**Calculated density and volume per atom for crystals with the rock-salt structure**

We ran BEEF-vdW calculations in VASP for 12 crystals with the rock-salt structure, and the table shows the resulting density and volume per atom. Keep in mind that the mean atomic mass comes from the chemical formula, not from the calculations.

\begin{tabular}{lrrr}
\hline
crystal & density (g/cm³) & volume per atom (Å³) & mean atomic mass (u) \\
\hline
ZnS & 4.77 & 17.0 & 48.72 \\
GaP & 4.84 & 17.3 & 50.35 \\
AlTe & 5.01 & 25.6 & 77.29 \\
TiN & 5.33 & 9.6 & 30.94 \\
NiSi & 5.37 & 13.4 & 43.39 \\
InP & 5.61 & 21.6 & 72.90 \\
VC & 5.81 & 9.0 & 31.48 \\
CrN & 6.00 & 9.1 & 33.00 \\
ZnSe & 6.02 & 19.9 & 72.18 \\
CdO & 7.66 & 13.9 & 64.20 \\
PtSe & 11.99 & 19.0 & 137.03 \\
TaC & 14.27 & 11.2 & 96.48 \\
\hline
\end{tabular}

The largest volume per atom in this set belongs to AlTe (25.6 Å³). The smallest belongs to VC (9.0 Å³). As a rule of thumb for this set, the higher the mean atomic mass, the larger the volume per atom, with some exceptions. An example that goes the other way: the mean atomic mass of TaC (96.48 u) is higher than that of GaP (50.35 u), and still TaC has a smaller volume per atom, 11.2 Å³ compared with 17.3 Å³.